**Ionisation energy, mean nearest-neighbour distance and minimum direct gap, computed for films that contain oxygen**

This table contains 8 films that contain oxygen with their ionisation energy, mean nearest-neighbour distance and minimum direct gap, calculated with PBE+D3(BJ) in SIESTA.

```
crystal         crystal structure    film  ionisation energy (eV)  mean nearest-neighbour distance (Å)  minimum direct gap (eV)
Li2O(110)            antifluorite   4.9 Å                    4.66                                1.943                     3.37
La2O3(0001)                 P-3m1   5.9 Å                    5.51                                2.434                     4.11
Ag2O(111)                   Pn-3m  11.1 Å                    4.97                                2.079                     0.40
MgZnO2(10-10)                R-3m   3.5 Å                    5.11                                2.008                     1.53
Ba2LaSbO6(010)               C2/m   9.1 Å                    4.77                                2.194                     2.14
Ba2SO(11-20)                 R-3m   6.2 Å                    2.79                                2.717                     1.65
BaBiBrO2(100)                I4mm   4.1 Å                    5.35                                2.472                     2.52
MgSiO3(10-11)                 R-3   8.0 Å                    5.27                                1.787                     3.16
```

The largest mean nearest-neighbour distance in the table is that of Ba2SO(11-20) (2.717 Å), the smallest that of MgSiO3(10-11) (1.787 Å). There is no evident relation between minimum direct gap and mean nearest-neighbour distance among these crystals.